# Calculated volume per atom and band gap on the k-point mesh for crystals of four elements

The table lists volume per atom and band gap on the k-point mesh for 9 crystals of four elements, calculated with PBE+U in VASP 6.6.1. Zero stands for any gap under 0.1 eV. The column for mean atomic mass is taken from the formula, not from the calculations.

| crystal | structure | volume per atom (Å³) | mean atomic mass (u) | gap on the k-point mesh (eV) |
|---|---|---|---|---|
| KFeSi2O6 | C2/c | 11.88 | 24.7 | 2.9 |
| Gd2Ge3N4O3 | P-42_1m | 13.65 | 53.0 | 2.3 |
| Li2V3ZnO8 | P31c | 10.55 | 25.7 | 1.8 |
| Cs4Mn3HgF12 | R-3m | 19.35 | 56.3 | 1.6 |
| Ba2YFe3O7 | C2/m | 14.33 | 49.5 | 1.4 |
| Ba4Co6SeO16 | Fmm2 | 18.34 | 45.8 | 1.2 |
| Rb2V4CrO13 | C2 | 18.05 | 31.7 | 1.0 |
| Rb2Mn2Sb2O7 | Imm2 | 22.75 | 48.9 | 0.1 |
| Eu2Ru3Si3Ge2 | Ibam | 17.84 | 83.7 | 0.0 |

There is a tendency for the volume per atom to be smaller in crystals whose band gap on the k-point mesh is larger. An exception appears with Cs4Mn3HgF12 (band gap on the k-point mesh 1.6 eV, volume per atom 19.35 Å³) and Eu2Ru3Si3Ge2 (band gap on the k-point mesh 0.0 eV, volume per atom 17.84 Å³): the crystal with the larger band gap on the k-point mesh, Cs4Mn3HgF12, has the larger volume per atom. Of all entries, KFeSi2O6 has the largest band gap on the k-point mesh (2.9 eV) and Eu2Ru3Si3Ge2 the smallest band gap on the k-point mesh (0.0 eV).

Whether all of these crystals can be made is not something these calculations tell us, and some are known only on paper.